Here we give the minimum direct gaps of 11 crystals that contain hafnium. The values come from PBE calculations in GPAW. The crystal structures were relaxed beforehand with LDA. The mean atomic mass comes from the formula alone, not from the calculations.

| crystal | structure | minimum direct gap (eV) | mean atomic mass (u) |
|---|---|---|---|
| Hf3TiO8 | Pmm2 | 2.923 | 59.3 |
| ZrHfS4 | Pmmn | 0.763 | 66.3 |
| ZrHf2GeO8 | Amm2 | 2.837 | 54.1 |
| Mg2HfGeO6 | R3 | 4.361 | 39.6 |
| HfGe5N8 | I-4 | 1.704 | 46.7 |
| ZrHf2Pb3O9 | P4/mmm | 2.442 | 80.9 |
| HfO2 | Pca2_1 | 4.707 | 70.2 |
| ZrHfO4 | Pc | 4.104 | 55.6 |
| Sr2HfTiO6 | Amm2 | 2.874 | 49.8 |
| Hf3SnO8 | P-43m | 4.223 | 65.2 |
| ZrHfO4 | P2_1/c | 3.833 | 55.6 |

No clear pattern connects the minimum direct gap with the mean atomic mass in this table. Of all crystals here, HfO2 has the largest minimum direct gap. Its value is 4.707 eV. The smallest minimum direct gap belongs to ZrHfS4, with 0.763 eV.